We calculated the change in volume per atom, maximum atomic spin moment and distance to the site's neighbours of 9 point defects in crystals that contain mercury with PBEsol, using VASP. The results are shown in the table below.

| crystal | crystal structure | defect | change in volume (%) | max. spin moment of an atom (μB) | mean distance to neighbours (Å) |
|---|---|---|---|---|---|
| K2HgO2 | I4/mmm | Sb-doped, cell of 25 atoms | 0.841 | 0.179 | 1.941 |
| HgPbO3 | R-3c | 16.7% N | 1.154 | 0.613 | 2.240 |
| Cs2HgS2 | Pbam | Ag-doped, cell of 30 atoms | -0.667 | 0.200 | 2.274 |
| CdHgS2 | Cm | 25% Mn, +0.8% biaxial strain in the (10-10) plane | -1.804 | 4.178 | 2.401 |
| Cd2HgSeS2 | P3m1 | Mn-doped, cell of 24 atoms | -1.610 | 4.170 | 2.428 |
| Li4HgP2 | R-3m | Mn-doped, cell of 28 atoms | -2.155 | 3.565 | 2.579 |
| Ga2HgSe4 | I-4 | Sn-doped, cell of 35 atoms | 1.312 | 0.153 | 2.709 |
| Hg2Pt | P4/mmm | Co-doped, cell of 24 atoms | -1.750 | 0.638 | 2.749 |
| PrCdHg2 | Heusler | 12.5% Al | -1.161 | 2.037 | 3.073 |

As a rule, crystals with a larger change in volume per atom have a smaller maximum atomic spin moment, though the rule does not hold in every case. We can see an exception when we compare HgPbO3 with 16.7% N with Sb-doped K2HgO2. HgPbO3 with 16.7% N has the larger change in volume per atom (1.154 % against 0.841 %), and yet its maximum atomic spin moment of 0.613 μB is larger than the 0.179 μB of Sb-doped K2HgO2. The maximum atomic spin moment spans a range from 0.153 μB for Sn-doped Ga2HgSe4 up to 4.178 μB for CdHgS2 with 25% Mn. These are the smallest and largest values in the table.